Each row is one of 8 crystals of space group P6/mmm. The Young's modulus, density, elastic constant C11 and elastic constant C44 come from calculations with r2SCAN. The program was the unnamed code.

\begin{tabular}{lrrrr}
\hline
crystal & Young's modulus (GPa) & density (g/cm³) & C11 (GPa) & C44 (GPa) \\
\hline
LiMgC12 & 300.2 & 2.4 & 933.51 & 19.6 \\
TiB2 & 599.9 & 4.5 & 679.36 & 266.2 \\
HfB2 & 571.6 & 11.2 & 621.21 & 270.1 \\
ZrB2 & 540.9 & 6.1 & 581.32 & 256.3 \\
WO3 & 304.4 & 6.4 & 406.08 & 64.8 \\
IrSn & 221.8 & 13.0 & 306.75 & 72.0 \\
CoSn & 205.5 & 8.9 & 252.62 & 78.9 \\
Mn3CdGe2 & 108.8 & 6.7 & 110.53 & 57.2 \\
\hline
\end{tabular}

HfB2 has the highest elastic constant C44 in the table, at 270.1 GPa. LiMgC12 has the lowest elastic constant C44, at 19.6 GPa. Crystals with a higher elastic constant C44 tend to have a higher Young's modulus as well. The rule is not strict.

CoSn and LiMgC12 break the pattern. With 78.9 GPa against 19.6 GPa, CoSn has the higher elastic constant C44. Its Young's modulus of 205.5 GPa is lower than the 300.2 GPa of LiMgC12. For the 3 crystals that contain boron, the elastic constant C44 averages 264.2 GPa. For all the others it averages 58.5 GPa. Here one element is replaced down its group: TiB2 266.2 GPa, ZrB2 256.3 GPa, HfB2 270.1 GPa. The elastic constant C44 shows no steady rise or fall.